**Maximum shift of a host atom and outward shift of the neighbours across point defects in crystals that contain oxygen, as calculated**

For 12 point defects in crystals that contain oxygen, the maximum shift of a host atom and outward shift of the neighbours were calculated with SevenNet-0 in SevenNet, and the table gathers the results.

\begin{tabular}{lrrrr}
\hline
crystal & crystal structure & defect & max. shift of a host atom (Å) & mean outward shift of neighbours (Å) \\
\hline
SrTiO3 & P6\_3/mmc & Sr vacancy (9-fold site), cell of 29 atoms & 0.386 & 0.04 \\
LuVO4 & I4\_1/amd & V vacancy, cell of 35 atoms & 0.218 & 0.14 \\
Li2ZnSeO & P4/mmm & O vacancy, cell of 39 atoms & 0.116 & 0.10 \\
ZrHfTi2O8 & I-4 & Zr-on-Ti antisite (site 2 of 2), cell of 24 atoms & 0.175 & 0.16 \\
LuScSi2O7 & C2 & O vacancy (site 3 of 4), cell of 32 atoms & 0.370 & -0.36 \\
BaZr2PbO6 & Pmm2 & O vacancy (2-fold site), cell of 29 atoms & 0.723 & 0.05 \\
MgO & P6\_3/mmc & O vacancy, cell of 31 atoms & 0.067 & 0.01 \\
WO3 & P2\_1/c & W vacancy (site 1 of 2), cell of 31 atoms & 1.887 & -0.32 \\
Sr2MgMoO6 & I4/m & Sr-on-Mg antisite, cell of 40 atoms & 0.312 & 0.17 \\
SiO2 & Pna2\_1 & O vacancy (site 1 of 2), cell of 23 atoms & 0.710 & -0.31 \\
ZrHfO4 & Pc & Zr vacancy, cell of 23 atoms & 0.803 & 0.24 \\
AlGaIn2O6 & P-6m2 & In vacancy, cell of 39 atoms & 0.199 & 0.19 \\
\hline
\end{tabular}

There is no obvious trend linking maximum shift of a host atom to outward shift of the neighbours among these crystals. The largest maximum shift of a host atom in the table belongs to the W vacancy in WO3, at 1.887 Å, and the smallest maximum shift of a host atom to the O vacancy in MgO, at 0.067 Å.